Each row holds one of 10 crystals of space group P-3m1 that contain nitrogen. The columns give elastic constant C12 and lattice parameter a. The values come from calculations with LDA in SIESTA.

| crystal | C12 (GPa) | a (Å) |
|---|---|---|
| TiMoN2 | 216.10 | 2.818 |
| Sc2GaN3 | 140.35 | 3.107 |
| TiVN2 | 136.79 | 2.812 |
| NbVN2 | 256.99 | 2.810 |
| Sc2InN3 | 121.02 | 3.200 |
| VWN2 | 267.25 | 2.770 |
| TaVN2 | 256.61 | 2.806 |
| HfMoN2 | 194.14 | 2.908 |
| ZrMoN2 | 190.19 | 2.927 |
| Sc2AlN3 | 129.54 | 3.055 |

The elastic constant C12 and the lattice parameter a tend to move in opposite directions in this table. Compare HfMoN2 with TiVN2. The elastic constant C12 of HfMoN2 is higher: 194.14 GPa against 136.79 GPa. The lattice parameter a of HfMoN2 is larger: 2.908 Å against 2.812 Å. One element moves down its group in TiMoN2 2.818 Å, ZrMoN2 2.927 Å, HfMoN2 2.908 Å. The lattice parameter a does not change monotonically.